Listed are 9 crystals that contain cadmium with their density, elastic constant C13 and bulk modulus, all calculated with PET-MAD-S 1.6 as implemented in UPET.

```
crystal           density (g/cm³)  C13 (GPa)  bulk modulus (GPa)
K2Cd2SbP (P3m1)               3.6        6.2                  22
Cd2AsCl (P3m1)                4.7       17.8                  32
CdSnTeSe (P3m1)               5.3       15.4                  32
BaCdBiF (P4/nmm)              7.4       28.8                  35
Cd3HgTe3Se (R3m)              6.2       27.0                  40
ZnCdTe2 (P-4m2)               5.7       34.8                  42
Zn3CdTe4 (P3m1)               5.6       25.4                  44
LuCdCuAs2 (P3m1)              7.7       46.2                  66
ZnCdPF (P-6m2)                5.1       38.6                  74
```

Crystals with a higher elastic constant C13 mostly have a higher density as well, though not without exception. ZnCdPF and Cd3HgTe3Se go against this tendency: ZnCdPF has the higher elastic constant C13 (38.6 GPa against 27.0 GPa), yet its density is lower (5.1 g/cm³ against 6.2 g/cm³). The density of LuCdCuAs2, 7.7 g/cm³, is the highest density listed, while that of K2Cd2SbP, 3.6 g/cm³, is the lowest density. Not every crystal listed here has necessarily been made. Some are known only from calculations, which cannot show whether synthesis is possible.